## Crystals of space group Fm-3m that contain tungsten: density and volume per atom

We calculated the density and volume per atom of 16 crystals of space group Fm-3m that contain tungsten with r2SCAN, using VASP, and collected the results in the table below.

```
crystal    density (g/cm³)  volume per atom (Å³)
ZnWPb2O6               9.8                 12.85
Nb3W                  11.0                 17.49
Ba2ZnWS6               5.2                 22.77
WMo3                  12.4                 15.77
NiWPb2O6              10.0                 12.55
Au7W                  18.7                 17.35
Ba2CaWO6               6.6                 14.93
Ba2CoWO6               7.7                 13.23
Ca2ZnWO6               5.8                 12.09
Rh7W                  13.4                 13.96
Ca3WO6                 4.8                 13.77
Sr2PdWO6               7.0                 13.35
WMoO6                  5.7                 13.72
Sr2FeWSe6              5.9                 25.04
Mg3WS6                 3.5                 21.49
Tl2WCl6                5.6                 26.37
```

For this set of crystals, knowing the volume per atom tells us little about the density. Mean atomic mass over volume per atom gives the density directly. In units of u and Å³, a factor of 1.6605 turns this into g/cm³.